For 6 crystals of space group P-4m2, the band gaps were calculated with HSE06 using VASP. The results are given below. The calculations used structures previously relaxed with r2SCAN. The mean atomic mass is derived from the formula of each crystal and is not a calculated quantity.

\begin{tabular}{lrr}
\hline
crystal & band gap (eV) & mean atomic mass (u) \\
\hline
Be2SeS & 3.437 & 32 \\
Ca2CdSe2F2 & 2.955 & 56 \\
Al5GaSb6 & 1.569 & 78 \\
MgHgTe2 & 1.378 & 120 \\
Si7Ge & 1.126 & 34 \\
HgZnTe2 & 0.929 & 130 \\
\hline
\end{tabular}

As a rule, though with exceptions, the crystals with a larger band gap have a lower mean atomic mass. The tendency does not hold for Al5GaSb6 and Si7Ge. Although Al5GaSb6 has the larger band gap, 1.569 eV compared with 1.126 eV, its mean atomic mass of 78 u is higher than the 34 u of Si7Ge. The largest band gap in the table belongs to Be2SeS, at 3.437 eV. The smallest band gap belongs to HgZnTe2, at 0.929 eV.